Below are the shear modulus, elastic constant C13 and elastic constant C12 of 12 crystals of space group P-4m2. These were computed, not measured. We used MACE-MPA-0 as run in MACE.

```
crystal	shear modulus (GPa)	C13 (GPa)	C12 (GPa)
MgZn2HgTe4	15.65	32	17
TlCuTe2	10.48	32	23
TlCuS2	17.40	42	30
Al3CuP2S2	33.74	69	39
NbSnC2	32.49	70	44
Al3BP2N2	70.18	100	51
Zn3CdTe2O2	14.07	58	60
Cr3Fe3Ni2N2	107.71	120	111
V3Ga2Fe3C2	90.94	113	114
Mn2Ni3Pd3	68.85	125	136
MnFeNi3Pt3	91.69	166	175
MgCuO2	35.31	92	203
```

A higher elastic constant C13 generally went with a higher shear modulus. This was a tendency, not a strict rule. The tendency failed for Mn2Ni3Pd3 and V3Ga2Fe3C2. Mn2Ni3Pd3 had a higher elastic constant C13 (125 GPa against 113 GPa). But its shear modulus of 68.85 GPa was lower than the 90.94 GPa of V3Ga2Fe3C2. The shear modulus ranged from 10.48 GPa for TlCuTe2 to 107.71 GPa for Cr3Fe3Ni2N2.